Listed below are 8 crystals that contain tin with their shear modulus, maximum zone-centre phonon frequency without LO shift and mean nearest-neighbour distance, as calculated with PET-OMAD-S in UPET 0.3.1.

```
crystal              shear modulus (GPa)  max. phonon at Γ, no LO shift (cm⁻¹)  mean nearest-neighbour distance (Å)
Hf3Sn3N8 (R-3m)                       85                                   731                                 2.11
Li2MoSnO6 (R3)                        82                                   823                                 1.93
Sc6SnB2Sb (P4/mmm)                    70                                   566                                 2.48
Si3GeSn2N8 (Pm)                       67                                   985                                 1.79
BaSrCa2Sn2 (Pmn2_1)                   18                                   176                                 3.29
Sn3Sb2Te6 (C2/m)                      16                                   123                                 3.04
PdSn2 (fluorite)                      14                                   137                                 2.79
SiSn2Pb5 (R3m)                        12                                   287                                 2.82
```

The highest shear modulus was calculated for Hf3Sn3N8, at 85 GPa, and the lowest shear modulus for SiSn2Pb5, at 12 GPa. The table showed a tendency for crystals of higher maximum zone-centre phonon frequency without LO shift to have a higher shear modulus. The tendency did not hold for Si3GeSn2N8 and Hf3Sn3N8. With a higher maximum zone-centre phonon frequency without LO shift (985 cm⁻¹ against 731 cm⁻¹), Si3GeSn2N8 nevertheless had the lower shear modulus of the two (67 GPa against 85 GPa).